## Calculated density and volume per atom of crystals that contain nitrogen

The following table holds calculated density and volume per atom for 10 crystals that contain nitrogen. The calculations used PBE and were run in the unnamed plane-wave code. Mean atomic masses are given by the formula of each crystal and are not calculated results.

| crystal | mean atomic mass (u) | density (g/cm³) | volume per atom (Å³) |
|---|---|---|---|
| GaIn3Sb2N2 (P4/mmm) | 86 | 5.26 | 27.0 |
| Y2TaN3 (P-3m1) | 67 | 8.52 | 13.0 |
| LuScN2 (P4mm) | 62 | 6.46 | 15.9 |
| MgZr2N2 (P4/mmm) | 47 | 4.85 | 16.1 |
| Y5AlN6 (P4/mmm) | 46 | 5.49 | 14.0 |
| Si3N4 (Fd-3m) | 20 | 3.94 | 8.4 |
| AlN2 (I4/mcm) | 18 | 3.75 | 8.1 |
| BN (P4_322) | 12 | 3.17 | 6.5 |
| BN (P3m1) | 12 | 3.46 | 6.0 |
| Be6N (Pm-3m) | 10 | 1.61 | 10.0 |

Crystals with a higher mean atomic mass tend to have a larger volume per atom as well, though not without exception. Y2TaN3 and MgZr2N2 go against this tendency: Y2TaN3 has the higher mean atomic mass of the two (67 u against 47 u), yet its volume per atom, 13.0 Å³, is smaller than that of MgZr2N2, 16.1 Å³. No crystal here exceeds GaIn3Sb2N2 in volume per atom, and none falls below BN (P3m1).